Bulk modulus, elastic constant C44 and density of crystals of three elements

The table below lists the bulk modulus, elastic constant C44 and density of 13 crystals of three elements, calculated with PBE in VASP 6.6.1.

```json
[
  {"crystal": "Cs2TeI6 (Fm-3m)", "bulk modulus (GPa)": 7.08, "C44 (GPa)": 4.5, "density (g/cm³)": 4.3},
  {"crystal": "Na3TlTe3 (Pm-3m)", "bulk modulus (GPa)": 21.34, "C44 (GPa)": 1.9, "density (g/cm³)": 4.3},
  {"crystal": "Li3TlTe3 (Pm-3m)", "bulk modulus (GPa)": 26.71, "C44 (GPa)": 6.0, "density (g/cm³)": 4.6},
  {"crystal": "Eu3GaO (Pm-3m)", "bulk modulus (GPa)": 50.14, "C44 (GPa)": 28.5, "density (g/cm³)": 7.4},
  {"crystal": "LiBeAs (P4/nmm)", "bulk modulus (GPa)": 54.55, "C44 (GPa)": 35.2, "density (g/cm³)": 3.5},
  {"crystal": "MgAl2As2 (R-3m)", "bulk modulus (GPa)": 60.19, "C44 (GPa)": 27.4, "density (g/cm³)": 3.5},
  {"crystal": "Zn3HgS4 (P3m1)", "bulk modulus (GPa)": 62.75, "C44 (GPa)": 22.9, "density (g/cm³)": 5.0},
  {"crystal": "SrCa2F6 (I4/mmm)", "bulk modulus (GPa)": 73.54, "C44 (GPa)": 27.4, "density (g/cm³)": 3.5},
  {"crystal": "LiNbO3 (R-3)", "bulk modulus (GPa)": 82.21, "C44 (GPa)": 16.3, "density (g/cm³)": 4.3},
  {"crystal": "Al4P3N (P-43m)", "bulk modulus (GPa)": 99.00, "C44 (GPa)": 72.1, "density (g/cm³)": 2.5},
  {"crystal": "Sc2BN3 (I4/mmm)", "bulk modulus (GPa)": 118.48, "C44 (GPa)": 58.1, "density (g/cm³)": 3.6},
  {"crystal": "Al4Ni3Rh (Im-3m)", "bulk modulus (GPa)": 166.53, "C44 (GPa)": 115.4, "density (g/cm³)": 6.4},
  {"crystal": "WMo3N4 (P-6m2)", "bulk modulus (GPa)": 351.48, "C44 (GPa)": 216.8, "density (g/cm³)": 10.8}
]
```

The elastic constant C44 ranges from 1.9 GPa for Na3TlTe3 to 216.8 GPa for WMo3N4. The bulk modulus and the elastic constant C44 move largely in step, and a higher elastic constant C44 is found mostly among the crystals whose bulk modulus is higher. Among the crystals that break the pattern are LiNbO3 and Eu3GaO, where a higher bulk modulus for LiNbO3 (82.21 GPa against 50.14 GPa) goes with a lower elastic constant C44 (16.3 GPa against 28.5 GPa).